Mean nearest-neighbour distance and formation energy of crystals that contain boron

The values in this table were calculated, not taken from elsewhere: mean nearest-neighbour distance and formation energy for 9 crystals that contain boron, from PBEsol runs in the unnamed plane-wave code.

| crystal | mean nearest-neighbour distance (Å) | formation energy (eV/atom) |
|---|---|---|
| InBO3 (R-3c) | 1.538 | -2.1045 |
| WB2 (P6_3/mmc) | 1.932 | -0.3819 |
| ZrNb3B8 (P6/mmm) | 2.005 | -0.8609 |
| Co3B (Pnma) | 2.013 | -0.2218 |
| ZrNbB4 (P6/mmm) | 2.028 | -0.9427 |
| LaWB4 (Cmmm) | 2.055 | -0.4939 |
| WB (I4_1/amd) | 2.097 | -0.4297 |
| Sc6BN7 (C2/m) | 2.111 | -1.4903 |
| Hf4In2BO (P-3m1) | 2.474 | -0.8659 |

The smallest mean nearest-neighbour distance belonged to InBO3 (1.538 Å) and the largest mean nearest-neighbour distance to Hf4In2BO (2.474 Å). Across these crystals, knowing the mean nearest-neighbour distance told little about the formation energy. With almost equal mean nearest-neighbour distance, 2.097 Å for WB and 2.111 Å for Sc6BN7, the two still differed clearly in formation energy, -0.4297 eV/atom against -1.4903 eV/atom.